Calculations with GPAW at the PBEsol level supply the density of states near the Fermi level and distance to the site's neighbours of the 6 silicon-doped crystals that contain copper assembled in the table.

```json
[
  {"crystal": "Al4CuPt", "crystal structure": "I422", "defect": "Si-doped, cell of 24 atoms", "DOS within 0.4 eV of the Fermi level (states/eV per atom)": 0.348, "mean distance to neighbours (Å)": 2.96},
  {"crystal": "Al4Cu", "crystal structure": "I4/mmm", "defect": "Si-doped, cell of 25 atoms", "DOS within 0.4 eV of the Fermi level (states/eV per atom)": 0.331, "mean distance to neighbours (Å)": 2.82},
  {"crystal": "Cu", "crystal structure": "fcc", "defect": "Si-doped, cell of 27 atoms", "DOS within 0.4 eV of the Fermi level (states/eV per atom)": 0.310, "mean distance to neighbours (Å)": 2.53},
  {"crystal": "Ga2Cu", "crystal structure": "P4/mmm", "defect": "Si-doped, cell of 24 atoms", "DOS within 0.4 eV of the Fermi level (states/eV per atom)": 0.267, "mean distance to neighbours (Å)": 2.64},
  {"crystal": "Al5CuWMo", "crystal structure": "P4/mmm", "defect": "Si-doped, cell of 32 atoms", "DOS within 0.4 eV of the Fermi level (states/eV per atom)": 0.224, "mean distance to neighbours (Å)": 2.75},
  {"crystal": "CuAsS", "crystal structure": "Pnma", "defect": "Si-doped, cell of 24 atoms", "DOS within 0.4 eV of the Fermi level (states/eV per atom)": 0.189, "mean distance to neighbours (Å)": 2.34}
]
```

Si-doped CuAsS has the lowest density of states near the Fermi level in the table, 0.189 states/eV per atom, whereas that of Si-doped Al4CuPt, 0.348 states/eV per atom, is the highest. Taken together, the entries show the density of states near the Fermi level growing with the distance to the site's neighbours in most cases, so that a larger distance to the site's neighbours mostly goes with a higher density of states near the Fermi level. One departure from the trend concerns Si-doped Al5CuWMo and Si-doped Cu. Although the distance to the site's neighbours of Si-doped Al5CuWMo is larger, at 2.75 Å compared with 2.53 Å, its density of states near the Fermi level is lower, 0.224 states/eV per atom against 0.310 states/eV per atom.